**Lattice parameter c and elastic constant C12 across crystals of space group P4/mmm that contain oxygen**

Lattice parameter c and elastic constant C12, calculated with HSE06 in the unnamed code, for 7 crystals of space group P4/mmm that contain oxygen. Values are below.

| crystal | c (Å) | C12 (GPa) |
|---|---|---|
| Ba6SiGeO2 | 10.729 | 21.78 |
| Sr6SiGeO2 | 10.078 | 22.34 |
| Ca6SiGeO2 | 9.419 | 27.04 |
| Sr2Ti2O5 | 7.656 | 135.08 |
| Ca2Ti2O5 | 7.291 | 167.43 |
| SrYFe2O5 | 7.363 | 170.80 |
| CaYFe2O5 | 7.308 | 177.91 |

For elastic constant C12, CaYFe2O5 is at the top with 177.91 GPa and Ba6SiGeO2 at the bottom with 21.78 GPa. Most crystals here follow one pattern. The higher the elastic constant C12, the smaller the lattice parameter c. A few break it. SrYFe2O5 and Ca2Ti2O5 go against this. Elastic constant C12: 170.80 GPa for SrYFe2O5, 167.43 GPa for Ca2Ti2O5. Lattice parameter c: 7.363 Å for SrYFe2O5, 7.291 Å for Ca2Ti2O5. So SrYFe2O5 has the higher elastic constant C12 but the larger lattice parameter c.